How phosphorus-doped crystals that contain nitrogen compare in gap between filled and empty levels and substitution energy

VASP calculations at the PBEsol level supplied the gap between filled and empty levels and substitution energy of the 9 phosphorus-doped crystals that contain nitrogen collected here.

```
crystal,crystal structure,defect,gap between filled and empty levels (eV),substitution energy (eV)
NiCN2,Cmcm,"P-doped, cell of 32 atoms",0.000,1.38
GaInN2,P3m1,"P-doped, cell of 36 atoms",0.206,0.96
TaNO,P2_1/c,"P-doped, cell of 48 atoms",1.107,4.58
Ga3AlN4,P3m1,"P-doped, cell of 32 atoms",1.156,3.16
BC2N,P222_1,"P-doped, −0.8% biaxial strain in the (010) plane, cell of 32 atoms",1.287,4.24
GaN,wurtzite,"P-doped, cell of 36 atoms",1.461,2.31
GaAlN2,Cm,"P-doped, cell of 24 atoms",1.563,3.15
ScAl5N6,C2/m,"P-doped, cell of 36 atoms",2.101,5.36
BN,zinc blende,"P-doped, cell of 54 atoms",3.421,6.98
```

Crystals with a higher substitution energy tend to have a larger gap between filled and empty levels as well. P-doped TaNO and P-doped GaN do not fit the pattern. The substitution energy of P-doped TaNO, 4.58 eV, is higher than that of P-doped GaN, 2.31 eV, but its gap between filled and empty levels is smaller: 1.107 eV versus 1.461 eV.

The same holds for P-doped BC2N compared with P-doped GaAlN2. Although P-doped BC2N has a higher substitution energy (4.24 eV versus 3.15 eV), its gap between filled and empty levels of 1.287 eV is smaller than the value of 1.563 eV for P-doped GaAlN2. No other crystal in the table reaches the gap between filled and empty levels of P-doped BN, 3.421 eV, and none falls below that of P-doped NiCN2, 0.000 eV.

Each defect is neutral, and any atom added or removed is taken from or given to the pure element.